Results for boron-doped crystals: substitution energy and density of states near the Fermi level

The table lists the substitution energy and density of states near the Fermi level of 16 boron-doped crystals. All values were calculated with PBEsol in GPAW 26.7.0.

<table>
<tr><th>crystal</th><th>crystal structure</th><th>defect</th><th>substitution energy (eV)</th><th>DOS within 0.4 eV of the Fermi level (states/eV per atom)</th></tr>
<tr><td>Hf2HC</td><td>R-3m</td><td>B-doped, cell of 28 atoms</td><td>0.90</td><td>0.45</td></tr>
<tr><td>TaNbC</td><td>P3m1</td><td>B-doped, cell of 27 atoms</td><td>0.74</td><td>0.41</td></tr>
<tr><td>CrMoCN</td><td>P-6m2</td><td>B-doped, cell of 32 atoms</td><td>0.25</td><td>0.39</td></tr>
<tr><td>Hf3Al2WC2</td><td>P3m1</td><td>B-doped, cell of 32 atoms</td><td>0.21</td><td>0.35</td></tr>
<tr><td>Hf2Ta2NbC5</td><td>C2/m</td><td>B-doped, cell of 30 atoms</td><td>0.19</td><td>0.28</td></tr>
<tr><td>VSi3C4</td><td>P3m1</td><td>B-doped, cell of 32 atoms</td><td>1.24</td><td>0.27</td></tr>
<tr><td>WSiC2</td><td>P3m1</td><td>B-doped, cell of 36 atoms</td><td>0.78</td><td>0.27</td></tr>
<tr><td>SiP2</td><td>Pa-3</td><td>B-doped, cell of 24 atoms</td><td>1.79</td><td>0.21</td></tr>
<tr><td>Si3C</td><td>P3m1</td><td>B-doped, cell of 36 atoms</td><td>-1.18</td><td>0.20</td></tr>
<tr><td>Si2GeC</td><td>R3m</td><td>B-doped, cell of 32 atoms</td><td>-0.89</td><td>0.19</td></tr>
<tr><td>SiC</td><td>I4/mmm</td><td>B-doped, +2% biaxial strain in the (001) plane, cell of 32 atoms</td><td>0.87</td><td>0.17</td></tr>
<tr><td>Si5Ge3C2</td><td>R3m</td><td>B-doped, cell of 30 atoms</td><td>-1.43</td><td>0.15</td></tr>
<tr><td>Ge</td><td>R-3</td><td>B-doped, cell of 32 atoms</td><td>1.10</td><td>0.14</td></tr>
<tr><td>Si2Ge7Sn</td><td>R3m</td><td>B-doped, cell of 30 atoms</td><td>0.92</td><td>0.10</td></tr>
<tr><td>Si4Ge5Sn</td><td>R3m</td><td>B-doped, cell of 30 atoms</td><td>0.90</td><td>0.09</td></tr>
<tr><td>Si5Sn</td><td>P3m1</td><td>B-doped, cell of 36 atoms</td><td>0.10</td><td>0.08</td></tr>
</table>

The density of states near the Fermi level and the substitution energy are not clearly related here. 11 crystals in the table contain carbon. Their mean substitution energy is 0.15 eV. The others average 0.96 eV. No charged defects are included. The energies are for atom exchange with the pure elements.